We calculated the ionisation energy and minimum direct gap of 10 films with (100) faces with PBEsol, using GPAW, and collected the results in this table. The structures used here come from an earlier relaxation with PBE.

\begin{tabular}{lrrrr}
\hline
crystal & crystal structure & film & ionisation energy (eV) & minimum direct gap (eV) \\
\hline
ZrHfO4(100) & I-4m2 & 4.0 Å & 7.39 & 4.7 \\
MgZnF4(100) & Cmmm & 10.1 Å & 8.75 & 4.2 \\
ZrO2(100) & – & 7 Å, O at the surface & 7.45 & 3.6 \\
HfO2(100) & P4\_2/nmc & 9.0 Å & 5.08 & 3.3 \\
SnO2(100) & – & 7 Å, O at the surface & 7.84 & 1.5 \\
GaAlP2(100) & P-4m2 & 9.7 Å & 5.53 & 1.3 \\
SrAgSeF(100) & P4/nmm & 4.2 Å & 4.48 & 1.1 \\
Al4GaP5(100) & I-4 & 8.7 Å & 5.51 & 1.0 \\
AgInTe2(100) & P-42\_1m & 11.0 Å & 5.06 & 0.4 \\
Na2ZnSnSb2(100) & – & 9 Å, Sn at the surface & 3.75 & 0.4 \\
\hline
\end{tabular}

Crystals with a larger minimum direct gap tend to have a higher ionisation energy as well. ZrHfO4(100) doesn't follow this tendency: its minimum direct gap is larger than that of SnO2(100) (4.7 eV against 1.5 eV), yet its ionisation energy is lower (7.39 eV against 7.84 eV). HfO2(100) and GaAlP2(100) also go against the trend. HfO2(100) has the larger minimum direct gap (3.3 eV against 1.3 eV), yet its ionisation energy is lower (5.08 eV against 5.53 eV). The highest ionisation energy in the table belongs to MgZnF4(100), at 8.75 eV, and the lowest ionisation energy belongs to Na2ZnSnSb2(100), at 3.75 eV.